Crystals of space group R-3c compared by formation energy and band gap

For 8 crystals of space group R-3c, we calculated the formation energy and band gap with PBE in GPAW, and the results are listed in the table. The mean atomic mass follows from the formula of each crystal and was not calculated. As a rule, band gaps from PBE are smaller than those found by measurement.

```
crystal  mean atomic mass (u)  formation energy (eV/atom)  band gap (eV)
Cs6I4O                 120.10                      -1.510           1.89
Cs6Br4O                103.01                      -1.653           1.83
Cs6Cl4O                 86.84                      -1.738           2.00
AlInSe3                 75.74                      -0.516           0.00
CuBiO3                  64.10                      -0.700           0.00
Y2O3                    45.16                      -3.550           4.53
Al5Mo                   38.48                      -0.236           0.00
NbAl5                   37.97                      -0.245           0.00
```

Consider Cs6Cl4O 2.00 eV, Cs6Br4O 1.83 eV, Cs6I4O 1.89 eV. One element moves down its group each time, yet the band gap does not change in one direction only. In most cases, going to a crystal with a higher formation energy brings a smaller band gap. Cs6I4O and Cs6Br4O run against this: Cs6I4O has the higher formation energy (-1.510 eV/atom against -1.653 eV/atom), yet its band gap is larger (1.89 eV against 1.83 eV).